### Calculated electron affinity, ionisation energy and band gap, films that contain zirconium

The table below lists the electron affinity, ionisation energy and band gap of 7 films that contain zirconium, all calculated with PBE0@PBE in GPAW. Structures used here came from an earlier relaxation with PBE.

| crystal | crystal structure | film | electron affinity (eV) | ionisation energy (eV) | band gap (eV) |
|---|---|---|---|---|---|
| Na4ZrCO6(100) | C2 | 9.3 Å | 0.9 | 6.0 | 5.07 |
| ZrO2(010) | P2_1/c | 10.5 Å | 1.0 | 5.2 | 4.24 |
| ZrHfO4(010) | P2_1/m | 5.4 Å | 1.9 | 8.2 | 6.29 |
| ZrSiO4(110) | I4_1/amd | 4.7 Å | 2.8 | 9.4 | 6.61 |
| ZrGeO4(001) | I4_1/a | 8.0 Å | 2.9 | 9.2 | 6.27 |
| ZrCdSeC(11-20) | P3m1 | 8.0 Å | 3.1 | 5.3 | 2.17 |
| ZrSnO4(001) | I4_1/amd | 3.4 Å | 5.1 | 7.4 | 2.33 |

The largest band gap in the table was found for ZrSiO4(110), at 6.61 eV. The smallest band gap was that of ZrCdSeC(11-20), at 2.17 eV. In most cases, a crystal with a larger band gap also showed a higher ionisation energy. Against this tendency, the ionisation energy of Na4ZrCO6(100) (6.0 eV) was lower than that of ZrSnO4(001) (7.4 eV), even though Na4ZrCO6(100) had the larger band gap (5.07 eV against 2.33 eV).